**How crystals of space group P3m1 that contain selenium compare: band gaps**

GPAW was used to compute the band gaps of 18 crystals of space group P3m1 that contain selenium with SCAN. The table collects the results. A separate method, PBEsol, was used earlier to relax the crystal structures. Unlike the other values, the mean atomic mass is fixed by the formula alone.

| crystal | mean atomic mass (u) | band gap (eV) |
|---|---|---|
| MgZn2SeS2 | 50 | 2.346 |
| MgZnSe2 | 62 | 2.184 |
| Zn8Se3S5 | 58 | 2.075 |
| Mg4TeSeS2 | 46 | 1.926 |
| BeCdSeS | 58 | 1.501 |
| ZnCdSe2 | 84 | 1.181 |
| Cd2SeS | 84 | 1.144 |
| Zn4TeSeS2 | 67 | 0.687 |
| LiInSe2 | 70 | 0.568 |
| ZnCdHgSe3 | 103 | 0.343 |
| ZnHgSe2 | 106 | 0.193 |
| MgHg2SeS2 | 95 | 0.177 |
| Cu4TeSeS2 | 66 | 0.000 |
| InAuSe2 | 117 | 0.000 |
| Hg8Se3S5 | 125 | 0.000 |
| Hg4TeSeS2 | 134 | 0.000 |
| GaAuSe2 | 106 | 0.000 |
| GaCuSeO | 57 | 0.000 |

On average, the band gap is 1.658 eV for the 4 crystals that contain magnesium, and 0.549 eV for the others. Crystals with a larger band gap mostly have a lower mean atomic mass. The rule is not strict, though. Not every crystal fits. ZnCdSe2 has a larger band gap than GaCuSeO, 1.181 eV against 0.000 eV. Yet its mean atomic mass is higher, 84 u against 57 u. The same happens with ZnCdHgSe3 and Cu4TeSeS2. Of the two, ZnCdHgSe3 has the larger band gap (0.343 eV against 0.000 eV). Its mean atomic mass, though, is higher: 103 u against 66 u.